What follows is a table of mean nearest-neighbour distance and density for 10 crystals that contain sulfur, computed with SevenNet-l3i5 in SevenNet. The mean atomic mass column did not need any calculation, since it comes straight from the chemical formula.

```
crystal     structure  mean nearest-neighbour distance (Å)  mean atomic mass (u)  density (g/cm³)
CdSnS2           R-3m                               2.8095                    74              5.4
YS          rock salt                               2.7704                    60              4.7
Ge2TeS             Cm                               2.5680                    76              5.1
ZrHf3S8         P-4m2                               2.5629                    74              5.9
AlAgTeS    I2_12_12_1                               2.4758                    74              4.6
AlGa2InS6          R3                               2.4345                    47              4.0
VCrS4            Cmmm                               2.2951                    39              3.8
TaNb5S4O4          Pm                               2.2370                    60              5.7
Sr2MgB2S6        C2/m                               2.1048                    38              2.9
W2SO9            Cmmm                               1.7897                    45              5.5
```

There is a tendency for a higher mean atomic mass to go with a larger mean nearest-neighbour distance. It is a tendency, not a strict rule. An example that does not fit is AlAgTeS, whose mean atomic mass of 74 u is higher than the 60 u of YS, while its mean nearest-neighbour distance, at 2.4758 Å, is smaller than the 2.7704 Å of YS. Ge2TeS and CdSnS2 go against the trend as well. The mean atomic mass of Ge2TeS is higher (76 u compared with 74 u), but its mean nearest-neighbour distance (2.5680 Å) is smaller than that of CdSnS2 (2.8095 Å). CdSnS2 has the largest mean nearest-neighbour distance in the table, at 2.8095 Å. The smallest mean nearest-neighbour distance belongs to W2SO9, at 1.7897 Å.